**Calculated elastic constant C13, Young's modulus and Debye temperature of crystals that contain gallium**

For 14 crystals that contain gallium, the elastic constant C13, Young's modulus and Debye temperature were calculated with MACE-MPA-0 in MACE, and the results are collected in the table. The mean atomic mass in the table is not a result of the calculations but follows directly from the chemical formula.

| crystal | C13 (GPa) | mean atomic mass (u) | Young's modulus (GPa) | elastic Debye temperature (K) |
|---|---|---|---|---|
| TaVBe2Ga2 (P-6m2) | 123 | 64.89 | 251.22 | 489.6 |
| VGa2 (P6_222) | 69 | 63.46 | 116.34 | 336.9 |
| Y2GaInS6 (P-6m2) | 56 | 55.47 | 44.56 | 238.6 |
| Ga2BiAs (P3m1) | 28 | 105.84 | 44.40 | 180.2 |
| Ga2AsP (R3m) | 41 | 61.34 | 102.38 | 349.3 |
| Mn2GaTlNi4 (R-3m) | 88 | 77.34 | 104.44 | 282.6 |
| Al4Ga2As5P (P3m1) | 45 | 54.41 | 90.13 | 346.6 |
| AlGa5As5P (P3m1) | 38 | 65.10 | 89.79 | 317.9 |
| GaAlAs2 (P-4m2) | 60 | 61.64 | 88.73 | 325.1 |
| AlGaIn2Sb4 (R3m) | 25 | 101.67 | 53.11 | 207.1 |
| Ga3As2P (I-4m2) | 54 | 65.00 | 97.73 | 332.6 |
| Ga2FeTe4 (P-42m) | 27 | 100.81 | 45.53 | 192.1 |
| LiGaO2 (P4_12_12) | 62 | 27.17 | 109.87 | 487.0 |
| GaIn2As3 (P3m1) | 31 | 87.35 | 58.22 | 226.6 |

The Debye temperature ranges from 180.2 K for Ga2BiAs to 489.6 K for TaVBe2Ga2. As a rule, the crystals with the higher Debye temperature are also those whose Young's modulus is higher. The trend does not hold everywhere. Compared with Mn2GaTlNi4, Al4Ga2As5P has a higher Debye temperature (346.6 K against 282.6 K), but its Young's modulus is lower (90.13 GPa against 104.44 GPa).